I computed minimum optical phonon frequency, maximum zone-centre phonon frequency without LO shift and mean nearest-neighbour distance for 8 crystals of two elements with GFN1-xTB, using tblite. The results are in the table. The mean atomic mass column comes straight from the formula.

| crystal | structure | mean atomic mass (u) | min. optical phonon at Γ (cm⁻¹) | max. phonon at Γ, no LO shift (cm⁻¹) | mean nearest-neighbour distance (Å) |
|---|---|---|---|---|---|
| Si7Sn | Pmm2 | 39 | 64 | 464.9 | 2.42 |
| Ti2N | CdI2 type | 37 | 174 | 364.2 | 2.10 |
| Ge11C | P3m1 | 68 | 22 | 522.2 | 2.38 |
| CrW7 | C2/m | 167 | 99 | 256.1 | 2.76 |
| Ge3C | P2_1/m | 57 | −711 | 565.8 | 2.14 |
| WSe2 | P6_3/mmc | 114 | 24 | 310.7 | 2.52 |
| Si3Sn2 | Cm | 64 | 14 | 490.7 | 2.47 |
| V2C | CdI2 type | 38 | 148 | 424.2 | 2.06 |

- The minimum optical phonon frequency is highest for Ti2N, with 174 cm⁻¹, and lowest for Ge3C, with −711 cm⁻¹.
- Where the minimum optical phonon frequency is higher, the maximum zone-centre phonon frequency without LO shift is mostly lower.
- Compare Ti2N and CrW7. The minimum optical phonon frequency of Ti2N is higher (174 cm⁻¹ against 99 cm⁻¹), but its maximum zone-centre phonon frequency without LO shift, 364.2 cm⁻¹, is higher than that of CrW7, 256.1 cm⁻¹.
- The 3 crystals that contain carbon have a mean minimum optical phonon frequency of −180 cm⁻¹. The others average 75 cm⁻¹.

I report imaginary phonon frequencies as negative numbers here. Any such entry shows that the structure is not stable as given.